This table holds 19 crystals of space group Imm2 that contain phosphorus. For each one it gives the maximum zone-centre phonon frequency without LO shift, minimum optical phonon frequency and Young's modulus, as calculated with PBEsol in VASP.

| crystal | max. phonon at Γ, no LO shift (cm⁻¹) | min. optical phonon at Γ (cm⁻¹) | Young's modulus (GPa) |
|---|---|---|---|
| CsTlP2S6 | 625.40 | 25 | 14.29 |
| In3SbAsP | 283.55 | 39 | 64.59 |
| GaSb2AsP2 | 230.88 | 48 | 70.39 |
| Ga2In3AsP4 | 343.20 | 50 | 94.41 |
| Al3In2As3P2 | 404.81 | 50 | 91.76 |
| AlIn2As2P | 383.14 | 51 | 82.87 |
| In5P3N2 | 492.58 | 51 | 95.83 |
| AlGaIn3P5 | 418.56 | 56 | 96.44 |
| Ga3SbAsP | 331.20 | 56 | 100.36 |
| Al2InSbP2 | 424.11 | 57 | 87.99 |
| Al3Sb2P | 410.45 | 62 | 84.42 |
| GaInBP3 | 625.74 | 66 | 132.93 |
| Al2B3As2P3 | 687.23 | 75 | 185.51 |
| Ga2InP3 | 373.81 | 76 | 112.44 |
| AlGa2P3 | 434.00 | 100 | 126.44 |
| Al2GaP3 | 439.95 | 112 | 121.38 |
| Al2BP3 | 678.91 | 130 | 154.73 |
| TaVP2 | 406.89 | 179 | 297.76 |
| Al3PN2 | 652.35 | 180 | 200.96 |

Crystals with a higher Young's modulus mostly have a higher minimum optical phonon frequency as well. There are exceptions. Compare In5P3N2 and Al3Sb2P: Young's modulus 95.83 GPa and 84.42 GPa, minimum optical phonon frequency 51 cm⁻¹ and 62 cm⁻¹. Here the crystal with the higher Young's modulus has the lower minimum optical phonon frequency, against the trend. Compare Al2B3As2P3 with Al2GaP3 as well. Their Young's moduli are 185.51 GPa and 121.38 GPa, so the Young's modulus of Al2B3As2P3 is higher. Their minimum optical phonon frequencies are 75 cm⁻¹ and 112 cm⁻¹. The minimum optical phonon frequency of Al2B3As2P3 is thus lower, which again goes against the trend. Group the crystals that contain indium. There are 9 of them, with a mean minimum optical phonon frequency of 55 cm⁻¹. The others average 97 cm⁻¹.